Crystals of space group Cm that contain sulfur: mean nearest-neighbour distance and effective electron mass

The table lists the mean nearest-neighbour distance and effective electron mass of 13 crystals of space group Cm that contain sulfur, calculated with r2SCAN+D3(BJ) in VASP 6.6.1.

| crystal | mean nearest-neighbour distance (Å) | electron mass (mₑ) |
|---|---|---|
| WMoSe2S2 | 2.4407 | 0.57 |
| Bi3SbTe5S | 2.9364 | 0.16 |
| Mo4Te2SeS5 | 2.4613 | 0.61 |
| In3TeSeS | 2.6300 | 0.16 |
| Bi4TeSe3S2 | 2.8857 | 0.16 |
| Sb2Te2S | 2.7113 | 0.17 |
| In4Sb4Se3S | 2.6637 | 0.41 |
| W3Se2S4 | 2.4314 | 0.57 |
| SnSeS | 2.6134 | 0.38 |
| Bi3SbS8 | 2.4053 | 0.48 |
| Ga3In3Se4S2 | 2.4721 | 0.17 |
| In4TeSeS2 | 2.5825 | 0.16 |
| WMoTe2S2 | 2.5135 | 0.56 |

Crystals with a larger effective electron mass mostly have a smaller mean nearest-neighbour distance. The trend fails for Mo4Te2SeS5 against Bi3SbS8. With the larger effective electron mass (0.61 mₑ against 0.48 mₑ), Mo4Te2SeS5 has the larger mean nearest-neighbour distance (2.4613 Å against 2.4053 Å). Sb2Te2S is another exception: its effective electron mass is larger than that of In4TeSeS2 (0.17 mₑ against 0.16 mₑ), yet its mean nearest-neighbour distance of 2.7113 Å is larger than the 2.5825 Å of In4TeSeS2. Of all entries, Bi3SbTe5S has the largest mean nearest-neighbour distance, at 2.9364 Å, while Bi3SbS8 has the smallest, at 2.4053 Å.